Crystals that contain hafnium: calculated effective hole mass and band gap

The table lists the effective hole mass and band gap of 8 crystals that contain hafnium, calculated with r2SCAN+rVV10 in VASP 6.6.1. Before these calculations, the structures had been relaxed using PBEsol. No calculation is needed for the mean atomic mass, which is determined by the formula.

| crystal | structure | hole mass (mₑ) | band gap (eV) | mean atomic mass (u) |
|---|---|---|---|---|
| HfGeO4 | I-4m2 | 3.81 | 3.51 | 52.52 |
| Hf3Si3N8 | R3 | 1.54 | 3.21 | 52.27 |
| HfTiO4 | I-4m2 | 2.48 | 2.63 | 48.39 |
| Hf2SN2 | P6_3/mmc | 0.45 | 1.18 | 83.41 |
| Hf3Ge3N8 | C2 | 0.94 | 2.13 | 61.82 |
| HfSi2SnO8 | Pmmm | 1.49 | 2.62 | 40.11 |
| HfTiPb2O6 | P4mm | 0.54 | 2.83 | 73.68 |
| HfSnO4 | P2_1/m | 1.97 | 3.31 | 60.20 |

The largest band gap here belongs to HfGeO4 (3.51 eV), and the smallest to Hf2SN2 (1.18 eV). Crystals with a larger band gap generally have a larger effective hole mass as well, though not without exception. Compare Hf3Si3N8 and HfTiO4: the band gap is larger for Hf3Si3N8 (3.21 eV as opposed to 2.63 eV), yet the effective hole mass of Hf3Si3N8 is smaller, at 1.54 mₑ against 2.48 mₑ. The same departure is seen for HfTiPb2O6 relative to HfSi2SnO8, where HfTiPb2O6 has the larger band gap (2.83 eV against 2.62 eV) and yet an effective hole mass that is smaller (0.54 mₑ versus 1.49 mₑ). The 5 crystals that contain oxygen have a mean band gap of 2.98 eV. For the remainder the mean is 2.17 eV.